## Band gaps across a set of crystals of space group Cm

The workflow computed band gaps for 10 crystals of space group Cm. It used LDA as the method and GPAW as the program. The results are collected in the following table. Structure relaxation was done in a separate step with PBE. The chemical formula alone gives the mean atomic mass. It is listed for reference, not as a calculated result.

\begin{tabular}{lrr}
\hline
crystal & band gap (eV) & mean atomic mass (u) \\
\hline
Al2GaBN4 & 2.94 & 24 \\
Si11Sn & 0.27 & 36 \\
Al5GaAsP5 & 1.40 & 36 \\
Al5GaSbP5 & 0.70 & 40 \\
Al5InSb6 & 0.64 & 82 \\
Ta2NbN3 & 0.00 & 83 \\
In2AsP & 0.00 & 84 \\
Ga2In3As5 & 0.00 & 86 \\
NbAsI & 0.00 & 98 \\
Ir3Te5Se & 0.00 & 144 \\
\hline
\end{tabular}

In this table, a higher mean atomic mass tends to go with a smaller band gap. The tendency has exceptions. Compare Al5GaSbP5 with Si11Sn. The mean atomic mass is 40 u for Al5GaSbP5 and 36 u for Si11Sn, so it is higher for Al5GaSbP5. The band gap is 0.70 eV for Al5GaSbP5 and 0.27 eV for Si11Sn, which is larger for Al5GaSbP5. Consider the 4 crystals that contain aluminium. Their band gap averages 1.42 eV. The remaining crystals average 0.05 eV.